### Calculated values of formation energy, density and mean nearest-neighbour distance across crystals of two elements

Below we give the formation energy, density and mean nearest-neighbour distance for 15 crystals of two elements, as calculated with PBEsol in VASP 6.6.1. We obtain the mean atomic mass from the chemical formula, not from the calculations.

```json
[
  {"crystal": "Ta2N", "structure": "P-31m", "formation energy (eV/atom)": -1.067, "density (g/cm³)": 15.856, "mean atomic mass (u)": 125, "mean nearest-neighbour distance (Å)": 2.138},
  {"crystal": "WP", "structure": "Pnma", "formation energy (eV/atom)": -0.461, "density (g/cm³)": 12.473, "mean atomic mass (u)": 107, "mean nearest-neighbour distance (Å)": 2.458},
  {"crystal": "NiCu5", "structure": "C2/m", "formation energy (eV/atom)": 0.003, "density (g/cm³)": 9.349, "mean atomic mass (u)": 63, "mean nearest-neighbour distance (Å)": 2.493},
  {"crystal": "FeNi3", "structure": "P2/m", "formation energy (eV/atom)": -0.030, "density (g/cm³)": 9.096, "mean atomic mass (u)": 58, "mean nearest-neighbour distance (Å)": 2.429},
  {"crystal": "NiTe2", "structure": "CdI2 type", "formation energy (eV/atom)": -0.267, "density (g/cm³)": 7.976, "mean atomic mass (u)": 105, "mean nearest-neighbour distance (Å)": 2.563},
  {"crystal": "V3Sb7", "structure": "Im-3m", "formation energy (eV/atom)": -0.042, "density (g/cm³)": 7.889, "mean atomic mass (u)": 101, "mean nearest-neighbour distance (Å)": 2.764},
  {"crystal": "Ga3In5", "structure": "C2/m", "formation energy (eV/atom)": 0.050, "density (g/cm³)": 7.104, "mean atomic mass (u)": 98, "mean nearest-neighbour distance (Å)": 3.120},
  {"crystal": "Ti3Cu4", "structure": "I4/mmm", "formation energy (eV/atom)": -0.135, "density (g/cm³)": 7.008, "mean atomic mass (u)": 57, "mean nearest-neighbour distance (Å)": 2.562},
  {"crystal": "MnAs4", "structure": "P-1", "formation energy (eV/atom)": -0.117, "density (g/cm³)": 6.633, "mean atomic mass (u)": 71, "mean nearest-neighbour distance (Å)": 2.346},
  {"crystal": "TiSe2", "structure": "Pca2_1", "formation energy (eV/atom)": -0.956, "density (g/cm³)": 5.795, "mean atomic mass (u)": 69, "mean nearest-neighbour distance (Å)": 2.485},
  {"crystal": "Al5Cu6", "structure": "C2/c", "formation energy (eV/atom)": -0.123, "density (g/cm³)": 5.473, "mean atomic mass (u)": 47, "mean nearest-neighbour distance (Å)": 2.444},
  {"crystal": "Ge3As4", "structure": "P6_3", "formation energy (eV/atom)": 0.191, "density (g/cm³)": 4.676, "mean atomic mass (u)": 74, "mean nearest-neighbour distance (Å)": 2.480},
  {"crystal": "TiSi", "structure": "Cmcm", "formation energy (eV/atom)": -0.849, "density (g/cm³)": 4.346, "mean atomic mass (u)": 38, "mean nearest-neighbour distance (Å)": 2.455},
  {"crystal": "Li3Zn", "structure": "Fm-3m", "formation energy (eV/atom)": -0.078, "density (g/cm³)": 2.257, "mean atomic mass (u)": 22, "mean nearest-neighbour distance (Å)": 2.741},
  {"crystal": "Mg5Al", "structure": "P2/m", "formation energy (eV/atom)": 0.016, "density (g/cm³)": 1.928, "mean atomic mass (u)": 25, "mean nearest-neighbour distance (Å)": 3.019}
]
```

The density and the mean atomic mass follow a common trend: where the density is higher, the mean atomic mass is usually higher too. NiCu5 and Ga3In5 illustrate a departure: the density is 9.349 g/cm³ for NiCu5 and 7.104 g/cm³ for Ga3In5, but the mean atomic mass of NiCu5 (63 u) is lower than that of Ga3In5 (98 u). Density is the mean atomic mass divided by the volume per atom. In Ga3In5 each atom occupies 22.9 Å³, against 11.1 Å³ in NiCu5, and this more than compensates for the heavier atoms, so Ga3In5 is the less dense crystal. We find a further counterexample in FeNi3 and Ge3As4. With 9.096 g/cm³, FeNi3 has the higher density, while Ge3As4 reaches 4.676 g/cm³. The mean atomic mass of FeNi3, however, is lower, at 58 u compared with 74 u for Ge3As4. Ge3As4 contains heavier atoms than FeNi3 yet has the lower density. The reason is the space each atom occupies, 26.3 Å³ for Ge3As4 against 10.6 Å³ for FeNi3, because density is the mean atomic mass divided by this volume.